## Crystals of space group P4/mmm: shear modulus, formation energy, transverse speed of sound and Poisson's ratio

The table below lists the shear modulus, formation energy, transverse speed of sound and Poisson's ratio of 9 crystals of space group P4/mmm, all calculated with PBEsol in Quantum ESPRESSO 7.5.

```
crystal     shear modulus (GPa)  formation energy (eV/atom)  transverse speed of sound (km/s)  Poisson's ratio
Ba2ScTaO6                 101.2                     -3.2783                              3.76             0.24
K2ClF                      12.4                     -2.2583                              2.39             0.27
Sr2CaAsBr3                 21.3                     -1.9147                              2.33             0.24
Rb2BrCl                     7.6                     -1.8945                              1.55             0.28
HfNbCN                    193.2                     -1.2672                              4.18             0.24
ZrHfGe2                    51.1                     -0.7329                              2.41             0.32
HfTiH4                     35.4                     -0.6031                              2.07             0.39
Ga2CoRu                    98.7                     -0.3022                              3.14             0.30
TaCo2Ru                   142.1                     -0.2124                              3.27             0.29
```

The highest formation energy in the table belongs to TaCo2Ru (-0.2124 eV/atom), and the lowest to Ba2ScTaO6 (-3.2783 eV/atom). In most cases, a crystal with a higher formation energy than another also has a higher Poisson's ratio.

Among the departures from this tendency is HfNbCN. Its formation energy of -1.2672 eV/atom exceeds the -2.2583 eV/atom of K2ClF, whereas its Poisson's ratio (0.24) is lower than the 0.27 found for K2ClF. The comparison of TaCo2Ru with ZrHfGe2 gives a further case of this kind. With a formation energy of -0.2124 eV/atom, TaCo2Ru lies above ZrHfGe2 at -0.7329 eV/atom, and still its Poisson's ratio (0.29) is lower than that of ZrHfGe2 (0.32).